### Density of states near the Fermi level and Fermi velocity in crystals of space group P4/mmm

For 11 crystals of space group P4/mmm, the density of states near the Fermi level and Fermi velocity were calculated with PBE using Elk, and the results are collected in the following table. All structures had first been relaxed using PBEsol, and these calculations start from the relaxed geometries. The mean atomic mass is derived from the composition given by the formula, not from any calculation.

```
crystal  DOS within 0.2 eV of the Fermi level (states/eV per atom)  mean Fermi velocity (×10⁵ m/s)  mean atomic mass (u)
LiInSe                                                       0.337                           7.167                  66.9
ZnHgS2                                                       0.268                           6.568                  82.5
GaCuTe2                                                      0.456                           7.760                  97.1
CuW                                                          0.788                           4.899                 123.7
TaCo2Ir                                                      0.769                           3.201                 122.8
GaCuSe2                                                      0.403                           7.541                  72.8
TaRu                                                         0.981                           4.999                 141.0
AgRu3                                                        1.268                           3.710                 102.8
Al2Ir                                                        0.319                           8.540                  82.1
NbRu                                                         1.159                           4.677                  97.0
GaCuS2                                                       0.373                           7.019                  49.3
```

Among the crystals in the table, Al2Ir has the highest Fermi velocity, at 8.540 ×10⁵ m/s, and TaCo2Ir the lowest, at 3.201 ×10⁵ m/s. A higher Fermi velocity usually goes together with a lower density of states near the Fermi level in this table. Not every pair follows this rule. With 7.760 ×10⁵ m/s against 6.568 ×10⁵ m/s, GaCuTe2 has a higher Fermi velocity than ZnHgS2, but its density of states near the Fermi level is higher: 0.456 states/eV per atom compared with 0.268 states/eV per atom. A clear trend appears in the series GaCuS2 7.019 ×10⁵ m/s, GaCuSe2 7.541 ×10⁵ m/s, GaCuTe2 7.760 ×10⁵ m/s. Here a single element moves down its group, and the Fermi velocity becomes larger each time. Of the crystals listed, 3 contain ruthenium. Their mean Fermi velocity is 4.462 ×10⁵ m/s, while the mean for all others is 6.587 ×10⁵ m/s.